Calculated maximum atomic spin moment and density for crystals of space group Cmmm

This entry collects maximum atomic spin moment and density of 6 crystals of space group Cmmm. We calculated everything with HSE06, using the unnamed code. For the mean atomic mass, the formula is all we need, so it isn't a result of the calculations.

| crystal | mean atomic mass (u) | max. spin moment of an atom (μB) | density (g/cm³) |
|---|---|---|---|
| VSnO4 | 38.9 | 0.876 | 6.0 |
| SrCo2O3 | 42.2 | 0.934 | 5.4 |
| BaNi3O4 | 47.2 | 1.644 | 5.3 |
| BaCo2O3 | 50.5 | 0.936 | 5.7 |
| Mn3Cd2Re3Ge4 | 103.2 | 3.974 | 9.5 |
| MnCd2Re5Ge4 | 125.1 | 4.142 | 11.6 |

- Roughly speaking, mean atomic mass follows maximum atomic spin moment: a larger maximum atomic spin moment mostly goes with a higher mean atomic mass.
- Compare BaNi3O4 with BaCo2O3: maximum atomic spin moment is 1.644 μB and 0.936 μB, mean atomic mass is 47.2 u and 50.5 u. So BaNi3O4 has the larger maximum atomic spin moment but the lower mean atomic mass.
- MnCd2Re5Ge4 comes out with the largest maximum atomic spin moment, 4.142 μB. The smallest maximum atomic spin moment belongs to VSnO4, at 0.876 μB.